### Bromine-doped crystals: maximum gap near the Fermi level, change in volume per atom and distance to the site's neighbours

The table below lists the maximum gap near the Fermi level, change in volume per atom and distance to the site's neighbours of 7 bromine-doped crystals, all calculated with HSE06 in VASP.

| crystal | crystal structure | defect | max. gap near the Fermi level (eV) | change in volume (%) | mean distance to neighbours (Å) |
|---|---|---|---|---|---|
| Ba5Ta4O15 | P-3m1 | Br-doped, cell of 24 atoms | 3.9 | 7.6 | 2.57 |
| BaTe | CsCl type | Br-doped, cell of 32 atoms | 1.5 | −0.9 | 3.71 |
| Cd4Te3S | Pmm2 | Br-doped, cell of 32 atoms | 1.2 | 2.8 | 2.96 |
| BeTe | zinc blende | Br-doped, cell of 54 atoms | 2.5 | −0.3 | 2.53 |
| SiO2 | P6_322 | Br-doped, cell of 36 atoms | 3.9 | 2.1 | 2.44 |
| AlAs | zinc blende | Br-doped, cell of 54 atoms | 2.0 | 0.6 | 2.73 |
| Li3PO4 | Pmn2_1 | Br-doped, cell of 32 atoms | 3.0 | 8.4 | 2.26 |

If the table is divided into the 3 crystals that contain oxygen and the others, the mean maximum gap near the Fermi level of the two groups is 3.6 eV and 1.8 eV respectively. In general, the distance to the site's neighbours is smaller where the maximum gap near the Fermi level is larger, with some exceptions. A case that does not fit is that of Br-doped Ba5Ta4O15 and Br-doped Li3PO4. The maximum gap near the Fermi level is 3.9 eV for Br-doped Ba5Ta4O15 and 3.0 eV for Br-doped Li3PO4, and the distance to the site's neighbours is 2.57 Å and 2.26 Å, so the crystal with the larger maximum gap near the Fermi level here has the larger distance to the site's neighbours.